Mean nearest-neighbour distance, density and bulk modulus for crystals of space group I4/mmm

Below are 6 crystals of space group I4/mmm with their mean nearest-neighbour distance, density and bulk modulus. All values come from PBE calculations run in VASP 6.6.1.

```
crystal    mean nearest-neighbour distance (Å)  density (g/cm³)  bulk modulus (GPa)
W2Ge                                     2.734            15.59               228.7
Al4In                                    2.877             3.96                60.7
Bi2TeO2                                  2.584             9.20                71.0
InSn3                                    3.351             7.02                44.1
CsK3I2Br2                                3.477             2.95                10.7
Pt4Ru                                    2.734            19.22               263.2
```

Of all entries, Pt4Ru reaches the highest density with 19.22 g/cm³, while CsK3I2Br2 stays at 2.95 g/cm³, the lowest value listed. The bulk modulus and the density tend to rise together: where the bulk modulus is higher, the density is usually higher. Compare Al4In and InSn3: the bulk modulus of Al4In is higher (60.7 GPa against 44.1 GPa), while its density of 3.96 g/cm³ is lower than the 7.02 g/cm³ of InSn3.

PBE typically overestimates volumes by a small amount, so the densities it gives are slightly underestimated.